Distance to the site's neighbours, change in volume per atom, density of states near the Fermi level and substitution energy for a set of tin-doped crystals that contain tantalum

Each row gives distance to the site's neighbours, change in volume per atom, density of states near the Fermi level and substitution energy for one of 8 tin-doped crystals that contain tantalum. The values come from PBE calculations in VASP 6.6.1.

| crystal | crystal structure | defect | mean distance to neighbours (Å) | change in volume (%) | DOS within 0.4 eV of the Fermi level (states/eV per atom) | substitution energy (eV) |
|---|---|---|---|---|---|---|
| TaNbC2 | P-6m2 | Sn-doped, cell of 36 atoms | 2.4570 | 1.193 | 0.61 | 3.10 |
| TaNb2CN2 | P3m1 | Sn-doped, cell of 24 atoms | 2.4245 | 2.224 | 0.41 | 4.91 |
| Ta | bcc | Sn-doped, cell of 32 atoms | 2.9432 | 0.491 | 1.20 | 0.05 |
| TiTaAl6 | P4/mmm | Sn-doped, cell of 32 atoms | 2.9042 | 1.550 | 0.30 | 1.30 |
| Sr2TiTaO6 | P4/mmm | Sn-doped, cell of 40 atoms | 2.0520 | 1.560 | 0.23 | 5.56 |
| TiTaAl4 | Imma | Sn-doped, cell of 24 atoms | 2.8828 | 2.082 | 0.50 | 1.22 |
| HfTa2AlC2 | P-6m2 | Sn-doped, cell of 36 atoms | 3.0661 | 0.975 | 0.37 | 0.62 |
| Ta2Si | I4/mcm | Sn-doped, cell of 24 atoms | 3.0684 | 0.975 | 0.58 | 2.49 |

A larger change in volume per atom tends to go with a smaller distance to the site's neighbours. This is a tendency, not a strict rule. An exception: Sn-doped Ta2Si has a larger change in volume per atom than Sn-doped Ta (0.975 % against 0.491 %), yet its distance to the site's neighbours of 3.0684 Å is larger than the 2.9432 Å of Sn-doped Ta.